### Table of band gaps for crystals of space group R-3m that contain oxygen

I calculated the band gaps of 8 crystals of space group R-3m that contain oxygen with MS2, using VASP 6.6.1, and the table lists the results. The structures used here had been relaxed beforehand with PBE, not with the method of the calculations themselves. Unlike the other columns, the mean atomic mass comes from the formula and not from any calculation.

```
crystal  mean atomic mass (u)  band gap (eV)
LiPO2                   17.48          0.684
LiAsO2                  28.46          1.054
MnO                     35.47          1.026
LiSbO2                  40.17          0.456
InCu3O2                 56.24          0.000
LiBiO2                  61.98          1.154
LaAuO2                  91.97          2.713
InAu3O2                122.95          0.000
```

The band gap does not follow the mean atomic mass in any clear way here. The band gap changes direction along the series LiPO2 0.684 eV, LiAsO2 1.054 eV, LiSbO2 0.456 eV, LiBiO2 1.154 eV, in which only one element moves down its group.